For 6 crystals of space group C2/c that contain oxygen, the density and band gap are given in the following table. The values were obtained from calculations with LDA in SIESTA 5.4.2. The column of mean atomic mass was not produced by the calculations. It is simply worked out from the formula.

```
crystal,density (g/cm³),band gap (eV),mean atomic mass (u)
V2O5,4.409,1.2,26
Mg3ZnO4,4.566,3.5,25
Nb2O5,5.413,2.5,38
YTaO4,7.871,3.9,56
Ta2O5,9.073,3.1,63
BiO2,9.531,0.7,80
```

The highest density in the table is found for BiO2 (9.531 g/cm³), and the lowest density for V2O5 (4.409 g/cm³). In general, the density tends to be higher where the mean atomic mass is higher. This is a tendency, not a strict rule.

An exception to this tendency is formed by V2O5 and Mg3ZnO4. The mean atomic mass of V2O5 is higher (26 u against 25 u), yet its density (4.409 g/cm³) is lower than that of Mg3ZnO4 (4.566 g/cm³). In V2O5 the atoms are heavier than in Mg3ZnO4, yet the density is lower. This is because the volume per atom of V2O5, 9.8 Å³, is greater than that of Mg3ZnO4, 9.2 Å³. A single element is replaced by the next one down its group in the series V2O5 4.409 g/cm³, Nb2O5 5.413 g/cm³, Ta2O5 9.073 g/cm³. At each step, the density rises.